Density and band gap of crystals that contain aluminium

This table lists the density and band gap of 10 crystals that contain aluminium. The values were calculated with WC in SIESTA 5.4.2.

| crystal | structure | density (g/cm³) | band gap (eV) |
|---|---|---|---|
| Al5AsP4 | I-4m2 | 2.62 | 1.36 |
| Al2BN3 | P3m1 | 3.27 | 2.99 |
| AlInP2 | Pmn2_1 | 3.66 | 1.31 |
| GaAlAs2 | Pmc2_1 | 4.40 | 0.97 |
| LiAlTe2 | P3m1 | 4.51 | 0.63 |
| Al3InSb4 | P-43m | 4.59 | 0.86 |
| Al2CoNi | P2_1 | 5.93 | 0.00 |
| AlBiO3 | Pmm2 | 7.73 | 0.00 |
| Al2Ni2Cu3Ag3 | Pm | 8.32 | 0.00 |
| Hf6AlSiC4 | P-6m2 | 11.06 | 0.00 |

When the density is higher, the band gap is usually smaller. The trend does not hold for Al2BN3 and Al5AsP4. Al2BN3 has a density of 3.27 g/cm³, while Al5AsP4 has 2.62 g/cm³. However, Al2BN3 has a band gap of 2.99 eV, which is larger than the 1.36 eV of Al5AsP4.